**Table of volume per atom, minimum direct gap and formation energy for crystals that contain hafnium**

Each row of the table corresponds to one of 8 crystals that contain hafnium and gives its volume per atom, minimum direct gap and formation energy. The values were calculated with AM05 using VASP.

| crystal | structure | volume per atom (Å³) | minimum direct gap (eV) | formation energy (eV/atom) |
|---|---|---|---|---|
| HfSnC2 | P-4m2 | 15.9 | 0.89 | 0.35 |
| HfSiC2 | R3m | 12.9 | 1.21 | 0.00 |
| HfC | zinc blende | 15.5 | 0.20 | −0.25 |
| HfPdGe | half-Heusler | 18.5 | 1.50 | −0.75 |
| HfNiSi | half-Heusler | 15.5 | 1.08 | −0.85 |
| Hf4PdPt3Ge4 | P-43m | 18.7 | 0.93 | −0.92 |
| ZrHf3Se8 | P-42m | 23.0 | 0.37 | −1.03 |
| HfS2 | Pca2_1 | 19.1 | 1.38 | −1.40 |

A higher formation energy mostly goes together with a smaller volume per atom in this set, with some exceptions. One departure from this trend is HfSnC2: its formation energy of 0.35 eV/atom is higher than that of HfC (−0.25 eV/atom), yet its volume per atom, 15.9 Å³, is larger than the 15.5 Å³ of HfC. Taken together, the 3 crystals in the table that contain carbon reach a mean formation energy of 0.03 eV/atom, while the others average −0.99 eV/atom.